Using FLEUR at the PBE level, the effective electron mass and band gap were obtained for 9 crystals that contain scandium. They are listed below. Before these calculations, the structures were relaxed with LDA. Unlike the other columns, the mean atomic mass comes directly from the formula.

| crystal | structure | electron mass (mₑ) | mean atomic mass (u) | band gap (eV) |
|---|---|---|---|---|
| ScAlO3 | R32 | 1.850 | 24.0 | 4.50 |
| LaScO3 | R-3c | 1.157 | 46.4 | 4.12 |
| YSc2InO6 | R3 | 0.531 | 39.0 | 3.88 |
| Sc2AlInN4 | P2/m | 0.501 | 36.0 | 1.42 |
| ScAlGaInO6 | R3 | 0.359 | 35.2 | 3.41 |
| Sc5InN6 | P-3m1 | 0.338 | 35.3 | 0.31 |
| ScAl2InN4 | Pmmm | 0.337 | 33.7 | 2.01 |
| ScN | P6_3/mmc | 0.337 | 29.5 | 0.37 |
| Sc2AlInN4 | Pmmm | 0.278 | 36.0 | 0.84 |

The largest effective electron mass belongs to ScAlO3 (1.850 mₑ) and the smallest to Sc2AlInN4 (Pmmm) (0.278 mₑ). Where the band gap is larger, the effective electron mass is mostly larger too. Sc2AlInN4 (Pmmm) and Sc5InN6 go against this: Sc2AlInN4 (Pmmm) has the larger band gap (0.84 eV against 0.31 eV), yet its effective electron mass is smaller (0.278 mₑ against 0.338 mₑ). Splitting the table, the 6 crystals that contain indium average 0.391 mₑ in effective electron mass, while the others average 1.115 mₑ.